A comparison of ionisation energy, minimum direct gap and electron affinity across single layers that contain sulfur

This table collects calculated ionisation energy, minimum direct gap and electron affinity for 6 single layers that contain sulfur. The calculations were carried out in GPAW with PW91. The crystal structures had already been relaxed with PBE+D3(BJ) before these calculations were done.

```
crystal    ionisation energy (eV)  minimum direct gap (eV)  electron affinity (eV)
Hf3TiSe7S                    5.55                     0.34                    5.21
ZrHf3Se7S                    5.54                     0.42                    5.16
ZrSnS4                       6.53                     0.78                    6.36
TiSeS                        6.22                     0.87                    5.73
Hf2SnS6                      6.56                     1.52                    5.58
WMo2S6                       5.94                     1.80                    4.14
```

On the whole, crystals with a higher ionisation energy also have a larger electron affinity, although the pattern is not perfect. One exception concerns Hf2SnS6 and ZrSnS4. The ionisation energy is higher for Hf2SnS6 (6.56 eV) than for ZrSnS4 (6.53 eV), while the electron affinity of Hf2SnS6, at 5.58 eV, is smaller than that of ZrSnS4, at 6.36 eV. The electron affinity ranges from 4.14 eV for WMo2S6 up to 6.36 eV for ZrSnS4.